Calculated Young's modulus, mean nearest-neighbour distance, Debye temperature and Poisson's ratio of crystals that contain silicon

The table below lists the Young's modulus, mean nearest-neighbour distance, Debye temperature and Poisson's ratio of 18 crystals that contain silicon. All values were calculated with SevenNet-0 in SevenNet 0.13.0.

| crystal | structure | Young's modulus (GPa) | mean nearest-neighbour distance (Å) | elastic Debye temperature (K) | Poisson's ratio |
|---|---|---|---|---|---|
| Co3PtSi8 | Cmmm | 29.26 | 2.314 | 183 | 0.467 |
| NiPtSiGe | Pmn2_1 | 75.41 | 2.394 | 225 | 0.410 |
| Co3RuSi8 | R-3m | 37.98 | 2.323 | 226 | 0.461 |
| Ni8Si3Ge5 | Pm | 89.50 | 2.342 | 300 | 0.395 |
| Si5GeSn2 | P-42m | 70.49 | 2.442 | 302 | 0.320 |
| Pd2Si | antifluorite | 119.97 | 2.487 | 304 | 0.378 |
| SiGeSn2N4 | Pma2 | 114.68 | 1.922 | 380 | 0.286 |
| NbFe6Si6 | P6/mmm | 153.30 | 2.396 | 434 | 0.371 |
| HfCdSi2O7 | C2 | 147.94 | 1.731 | 456 | 0.333 |
| Zn2SiO4 | Cmmm | 130.60 | 1.830 | 468 | 0.365 |
| Zr2SiN4 | Cc | 178.56 | 1.893 | 526 | 0.302 |
| HfSiGeSnO8 | P2 | 237.87 | 1.895 | 550 | 0.312 |
| Al2GaInSiO8 | Cm | 181.06 | 1.852 | 580 | 0.305 |
| Si3CO8 | C2 | 93.69 | 1.529 | 608 | -0.019 |
| SiGe2SnO8 | P2 | 265.47 | 1.864 | 646 | 0.288 |
| SiGe4SnN8 | R3m | 295.49 | 1.921 | 655 | 0.272 |
| ZrSiO4 | I4_1/amd | 236.29 | 1.728 | 666 | 0.305 |
| SiO2 | P4_2/mnm | 509.37 | 1.775 | 1166 | 0.226 |

A higher Poisson's ratio mostly goes with a lower Debye temperature in this table, but not in every case. The trend does not hold everywhere. Compared with SiGeSn2N4, HfSiGeSnO8 has a higher Poisson's ratio (0.312 against 0.286), but its Debye temperature is higher (550 K against 380 K). A mean Poisson's ratio of 0.264 is found for the 8 crystals that contain oxygen, and one of 0.366 for all the others.